Poisson's ratio, minimum optical phonon frequency and density of crystals that contain selenium

Table of Poisson's ratio, minimum optical phonon frequency and density for 17 crystals that contain selenium. The calculations were done in UPET with PET-OMat-S+D3(BJ). The mean atomic mass doesn't depend on the calculations at all. It follows from the formula.

\begin{tabular}{lrrrrr}
\hline
crystal & structure & Poisson's ratio & min. optical phonon at Γ (cm⁻¹) & mean atomic mass (u) & density (g/cm³) \\
\hline
MgZn4Se4S & R3m & 0.3236 & 33.1 & 63.4 & 4.7 \\
Ga5InSe4S2 & Cm & 0.2554 & 50.5 & 70.3 & 4.8 \\
Sn3Se2S4 & P-1 & 0.2669 & 66.8 & 71.4 & 5.0 \\
Zn3HgSeS3 & R3m & 0.3305 & 42.3 & 71.5 & 5.5 \\
Sn4Se3S5 & Cm & 0.2585 & 68.0 & 72.7 & 5.0 \\
ZnGa4CdSe8 & C2 & 0.2588 & 41.1 & 77.7 & 5.2 \\
ZnInCuSe3 & Cm & 0.3368 & 46.6 & 80.1 & 5.6 \\
Zn2TeSe & Pm & 0.3052 & 36.4 & 84.3 & 5.5 \\
Ga2TeSe & P-6m2 & 0.2567 & 18.8 & 86.5 & 5.3 \\
Ga2TeSe & P3m1 & 0.2462 & 20.0 & 86.5 & 5.3 \\
BaSe3 & C2/m & 0.2766 & 54.1 & 93.6 & 5.4 \\
MoTeSe & Pnma & 0.2542 & 22.9 & 100.8 & 7.5 \\
W2TeSe3 & Pmc2\_1 & 0.2372 & 20.7 & 122.0 & 9.5 \\
W2TeSe3 & Imm2 & 0.2334 & 20.2 & 122.0 & 9.5 \\
Bi2Sb4Te6Se3 & C2/m & 0.2651 & 34.4 & 127.2 & 6.9 \\
BiSbTe2Se & P2/m & 0.2915 & 43.8 & 133.0 & 7.2 \\
Hg5TeSe4 & I-4m2 & 0.3676 & 14.6 & 144.6 & 7.8 \\
\hline
\end{tabular}

Sorting by minimum optical phonon frequency leaves the Poisson's ratio column without any clear trend. Splitting the table: the 5 crystals that contain zinc average 0.3110 in Poisson's ratio, the rest 0.2674. The Poisson's ratio of Hg5TeSe4 is highest in the table at 0.3676, while that of W2TeSe3 (Imm2) is lowest at 0.2334.

Whether all of these crystals can be made is not something these calculations tell us, and some of them exist only on paper.